### Density of states near the Fermi level, net spin moment per atom, surface energy and work function across films with (110) faces

Here are 6 films with (110) faces, each with its density of states near the Fermi level, net spin moment per atom, surface energy and work function. The numbers come from calculations with LDA, run in Quantum ESPRESSO.

```
crystal       crystal structure    film  DOS within 0.2 eV of the Fermi level (states/eV per atom)  net moment per atom (μB)  surface energy (J/m²)  work function (eV)
CoCuAg(110)                I4mm   3.7 Å                                                       0.67                       0.6                   1.70                5.07
MnGa(110)                P4/mmm  11.3 Å                                                       0.64                       1.2                   1.89                4.69
FeNi2Pt(110)               Pmmm   8.3 Å                                                       1.13                       1.1                   2.26                5.53
MnRh(110)             CsCl type  12.5 Å                                                       1.07                       1.9                   2.48                5.00
MnCo2Si(110)            Heusler   3.9 Å                                                       0.96                       1.1                   2.61                4.99
MnFe2Si(110)            Heusler   5.8 Å                                                       1.15                       0.5                   2.90                5.13
```

The surface energy spans a range from 1.70 J/m² for CoCuAg(110) to 2.90 J/m² for MnFe2Si(110). In most cases, the crystals with the higher surface energy also show the higher density of states near the Fermi level. The tendency does not hold for MnCo2Si(110) and FeNi2Pt(110). Of the two, MnCo2Si(110) has the higher surface energy, at 2.61 J/m² compared with 2.26 J/m². But its density of states near the Fermi level of 0.96 states/eV per atom is lower than the 1.13 states/eV per atom of FeNi2Pt(110).